For 11 crystals of space group P6_3mc, band gap and formation energy were computed. The method was TPSS, and the program was VASP 6.6.1. The table shows the results. The mean atomic mass follows directly from the formula. It was not calculated.

| crystal | band gap (eV) | mean atomic mass (u) | formation energy (eV/atom) |
|---|---|---|---|
| SiC | 1.991 | 20.05 | -0.370 |
| KSnSb | 0.359 | 93.19 | -0.360 |
| TiSi2C3 | 1.085 | 23.34 | -0.232 |
| MgSe | 2.825 | 51.64 | -1.341 |
| MoN | 0.000 | 54.98 | -0.447 |
| KGeSb | 0.404 | 77.83 | -0.275 |
| MgO | 3.574 | 20.15 | -2.683 |
| HfSi2C3 | 0.895 | 45.12 | -0.161 |
| LiRuN | 0.288 | 40.67 | -0.002 |
| NbSiC2 | 0.000 | 36.25 | 0.107 |
| MgS | 3.622 | 28.18 | -1.503 |

Sorted by band gap, the crystals show a mostly falling formation energy. A crystal with a larger band gap usually has a lower formation energy. Compare HfSi2C3 and MoN. For HfSi2C3, the band gap is 0.895 eV, for MoN it is 0.000 eV. So the band gap of HfSi2C3 is larger. But the formation energy of HfSi2C3, -0.161 eV/atom, is higher than that of MoN, -0.447 eV/atom. Compare MgO and MgS. The band gap is 3.574 eV and 3.622 eV, nearly equal. The formation energy is -2.683 eV/atom and -1.503 eV/atom, clearly different.